Change in volume per atom and maximum atomic spin moment in point defects in crystals that contain cobalt

This table covers 11 point defects in crystals that contain cobalt. It gives their change in volume per atom and maximum atomic spin moment, calculated with r2SCAN. The program was VASP 6.6.1.

```
crystal     crystal structure                      defect  change in volume (%)  max. spin moment of an atom (μB)
Cr2CoO4                spinel  Mn-doped, cell of 28 atoms                   1.0                              4.37
MnCo                CsCl type  Pt-doped, cell of 32 atoms                   2.1                              3.17
CoCu2                  I4/mmm                      25% Fe                   1.0                              2.97
CoCO3                    R-3c                     12.5% B                  −0.8                              2.79
Ba2CoWO6                Fm-3m  Cr-doped, cell of 40 atoms                  −0.3                              2.75
CoH4Cl2O2                C2/m                    12.5% Te                   4.3                              2.65
CrCo2Si               Heusler  Nb-doped, cell of 32 atoms                   2.1                              2.33
Co                        fcc                     3.7% Hf                   3.0                              1.94
ZrCoBi           half-Heusler                      25% Fe                   1.4                              1.81
Zn2Co3O8               P6_3mc  Cu-doped, cell of 26 atoms                  −0.5                              0.69
Na3In2CoO6               C2/m                     16.7% N                   1.4                              0.45
```

In this table the maximum atomic spin moment and the change in volume per atom show no clear relation. Mn-doped Cr2CoO4 has the largest maximum atomic spin moment in the table, 4.37 μB. Na3In2CoO6 with 16.7% N has the smallest maximum atomic spin moment, 0.45 μB.